# Summary of product of resistivity and mean free path and mean nearest-neighbour distance for crystals that contain titanium

For 8 crystals that contain titanium, the product of resistivity and mean free path and mean nearest-neighbour distance were calculated with PBEsol, using VASP, and are summarised in the table.

| crystal | structure | resistivity × mean free path (×10⁻¹⁶ Ω m²) | mean nearest-neighbour distance (Å) |
|---|---|---|---|
| TiIn3 | Imm2 | 18.91 | 2.97 |
| TiTaN | P4/nmm | 14.30 | 2.09 |
| TiAl2Ag | P4/mmm | 14.02 | 2.78 |
| TiTaSi4 | Amm2 | 13.81 | 2.50 |
| TiAl2Cu | P4/mmm | 13.08 | 2.71 |
| HfTi | WC type | 13.00 | 2.97 |
| TiCu3 | Fm-3m | 10.12 | 2.53 |
| TiTaMo2 | P2/m | 5.48 | 2.69 |

Nearly equal values of the product of resistivity and mean free path are found for TiTaN and TiAl2Ag (14.30 ×10⁻¹⁶ Ω m², 14.02 ×10⁻¹⁶ Ω m²), but the mean nearest-neighbour distance is clearly different (2.09 Å against 2.78 Å). The product of resistivity and mean free path and the mean nearest-neighbour distance do not appear to be related in any clear way here.